# Results for crystals with the half-Heusler structure: lattice parameters a

This section reports lattice parameters a of 18 crystals with the half-Heusler structure, computed with LDA in ABINIT. Mean atomic masses in the table are derived from the formulae, not from the calculations.

| crystal | a (Å) | mean atomic mass (u) |
|---|---|---|
| LiMgN | 4.90 | 15 |
| LiAlSi | 5.84 | 21 |
| LiAgO | 5.23 | 44 |
| LiCdN | 5.23 | 44 |
| LiAgS | 5.82 | 49 |
| LiInSi | 6.12 | 50 |
| TiCoSb | 5.77 | 76 |
| TiRuTe | 6.03 | 92 |
| ZrRuTe | 6.21 | 107 |
| NbGaPt | 5.95 | 119 |
| ZrCoBi | 6.09 | 120 |
| TaAlPt | 5.96 | 134 |
| HfRuTe | 6.17 | 136 |
| TaGaPt | 5.94 | 149 |
| CaAuBi | 6.76 | 149 |
| TaRuBi | 6.19 | 164 |
| YPtBi | 6.60 | 164 |
| TaTlPt | 6.19 | 193 |

At the upper end of the lattice parameter a range is CaAuBi with 6.76 Å. At the lower end is LiMgN with 4.90 Å. The mean atomic mass and the lattice parameter a broadly rise together: a higher mean atomic mass usually comes with a larger lattice parameter a. The tendency does not hold for TaGaPt compared with ZrRuTe. With a higher mean atomic mass (149 u, against 107 u for ZrRuTe), TaGaPt has a smaller lattice parameter a, 5.94 Å against 6.21 Å. Another case: with mean atomic mass values of 119 u for NbGaPt and 50 u for LiInSi, NbGaPt has the higher mean atomic mass, while its lattice parameter a of 5.95 Å is smaller than the value of 6.12 Å found for LiInSi. For the 6 crystals in the table that contain lithium, the lattice parameter a averages 5.52 Å. The remaining crystals average 6.16 Å.